**Point defects in crystals that contain oxygen: maximum gap near the Fermi level and maximum atomic spin moment**

All the values in the table below come from calculations, not measurements: vdW-DF-C09 in SIESTA was used to work out the maximum gap near the Fermi level and maximum atomic spin moment of 13 point defects in crystals that contain oxygen. These calculations start from crystal structures that had been relaxed with another method, namely PBE.

| crystal | crystal structure | defect | max. gap near the Fermi level (eV) | max. spin moment of an atom (μB) |
|---|---|---|---|---|
| ScFeBi2O6 | R3 | Ni-doped, cell of 40 atoms | 0.48 | 3.98 |
| Ni2SiO4 | spinel | Al-doped, cell of 28 atoms | 0.51 | 1.52 |
| Zr2HfSiO8 | Cmmm | V-doped, cell of 48 atoms | 0.67 | 1.00 |
| LiVNiO4 | Cmcm | Pb-doped, cell of 28 atoms | 0.71 | 1.43 |
| MnSnO3 | R-3 | Sn-on-Mn antisite, cell of 40 atoms | 0.80 | 4.51 |
| AlGaIn2O6 | R3 | Hg-doped, cell of 40 atoms | 1.05 | 0.14 |
| KLaTi2O6 | Amm2 | Ti vacancy (site 1 of 2), cell of 29 atoms | 1.84 | 0.69 |
| MgZnGa4O8 | F-43m | Ga vacancy, cell of 27 atoms | 2.04 | 0.47 |
| MgZnO2 | Cm | Zn vacancy (site 2 of 3), cell of 35 atoms | 2.08 | 0.32 |
| MgH2SeO5 | C2/c | Mg-on-Se antisite, cell of 36 atoms | 2.13 | 0.92 |
| SiGeN2O | Cm | B-doped, cell of 30 atoms | 3.15 | 0.26 |
| Zr3HfO8 | P1 | Zr vacancy (site 3 of 3), cell of 35 atoms | 3.21 | 0.70 |
| MgSiO3 | C2/m | Li-doped, cell of 30 atoms | 4.43 | 0.18 |

The maximum atomic spin moment and the maximum gap near the Fermi level tend to move in opposite directions in this table, although not without exception. Compare the Zr vacancy in Zr3HfO8 with Hg-doped AlGaIn2O6. Although the Zr vacancy in Zr3HfO8 has the larger maximum atomic spin moment of the two (0.70 μB and 0.14 μB), its maximum gap near the Fermi level of 3.21 eV is larger than the 1.05 eV of Hg-doped AlGaIn2O6. Splitting the table in two is useful here: the 4 crystals that contain magnesium average 2.67 eV in maximum gap near the Fermi level, and the others average 1.38 eV. The largest maximum gap near the Fermi level in this table is that of Li-doped MgSiO3, 4.43 eV, while the smallest is that of Ni-doped ScFeBi2O6, 0.48 eV.